The mean nearest-neighbour distance and density of 7 crystals of three elements were computed with MACE, using MACE-MPA-0, and are shown in the following table. One column, the mean atomic mass, comes from the formula rather than from the calculations.

\begin{tabular}{lrrrr}
\hline
crystal & structure & mean nearest-neighbour distance (Å) & mean atomic mass (u) & density (g/cm³) \\
\hline
BiSbS3 & R3m & 2.747 & 85.38 & 5.699 \\
VWN2 & P6\_3/mmc & 2.106 & 65.70 & 11.622 \\
SnPb4Se5 & I4/mmm & 3.073 & 134.24 & 7.502 \\
VWGe4 & F222 & 2.621 & 87.55 & 9.712 \\
NaFeAs & P4/nmm & 2.539 & 51.25 & 5.088 \\
Hf3Ge3N8 & R-3m & 1.990 & 61.82 & 8.647 \\
AlBiSe3 & R3c & 2.646 & 94.58 & 6.120 \\
\hline
\end{tabular}

No crystal in the table exceeds the mean nearest-neighbour distance of SnPb4Se5, which is 3.073 Å, and none falls below that of Hf3Ge3N8, which is 1.990 Å. As a rule, the mean atomic mass is higher where the mean nearest-neighbour distance is larger, though the rule is not strict. Compare BiSbS3 with VWGe4. The mean nearest-neighbour distance of BiSbS3 is larger (2.747 Å against 2.621 Å), while its mean atomic mass is lower (85.38 u against 87.55 u), contrary to the tendency.